The following table brings together 6 point defects in crystals that contain selenium, with change in volume per atom and distance to the site's neighbours for each, as calculated with PBEsol in the program GPAW.

```
crystal     crystal structure                      defect  change in volume (%)  mean distance to neighbours (Å)
KCu4Se3                P4/mmm  Cs-doped, cell of 32 atoms                  2.34                           3.4728
SnPb3Se4                Pm-3m                    6.25% Cl                  0.23                           3.1071
Ge6TeSe2S3               P3m1                    5.56% Al                 -0.23                           2.6494
ZnCd3Se4                 P3m1                      25% As                 -1.35                           2.6252
MgSc2Se4             I4_1/amd   P-doped, cell of 28 atoms                 -0.64                           2.5637
Cd6Te2Se3S               P3m1   P-doped, cell of 36 atoms                 -2.08                           2.4705
```

- There is a general trend linking the two properties. Crystals whose change in volume per atom is larger mostly have a distance to the site's neighbours that is larger too.
- The trend does not always hold. P-doped MgSc2Se4 has a larger change in volume per atom than ZnCd3Se4 with 25% As (-0.64 % against -1.35 %), yet its distance to the site's neighbours is smaller: 2.5637 Å compared with 2.6252 Å.
- Of all the crystals listed, Cs-doped KCu4Se3 has the largest change in volume per atom, namely 2.34 %, and P-doped Cd6Te2Se3S the smallest, namely -2.08 %.